A table of elastic constant C11, minimum direct gap, bulk modulus and mean nearest-neighbour distance for crystals that contain tellurium

What follows is a table of 6 crystals that contain tellurium with their elastic constant C11, minimum direct gap, bulk modulus and mean nearest-neighbour distance, each value calculated with HISS in the unnamed plane-wave code.

```
crystal             C11 (GPa)  minimum direct gap (eV)  bulk modulus (GPa)  mean nearest-neighbour distance (Å)
ZnCd3Te4 (P3m1)         67.15                     1.95                  44                                 2.76
Zn2AlAuTe4 (I-42m)      76.79                     2.09                  55                                 2.64
Zn2AlAgTe4 (I-42m)      70.17                     2.42                  50                                 2.65
NaZn2AlTe4 (I-42m)      56.43                     2.49                  41                                 2.67
Mg2GaAgTe4 (I-42m)      55.94                     2.57                  42                                 2.69
Be4CdTe5 (I-4m2)       110.36                     2.73                  58                                 2.48
```

Be4CdTe5 comes out with the highest elastic constant C11 in the table (110.36 GPa), and Mg2GaAgTe4 with the lowest elastic constant C11 (55.94 GPa). The bulk modulus follows the elastic constant C11 fairly well, in the sense that crystals whose elastic constant C11 is higher mostly have a higher bulk modulus too. NaZn2AlTe4 and Mg2GaAgTe4 go against the trend. With an elastic constant C11 of 56.43 GPa, NaZn2AlTe4 lies above Mg2GaAgTe4 at 55.94 GPa, while its bulk modulus is lower, at 41 GPa against 42 GPa.

Calculations of this kind don't show whether all of these crystals can actually be made, and some of them exist only on paper.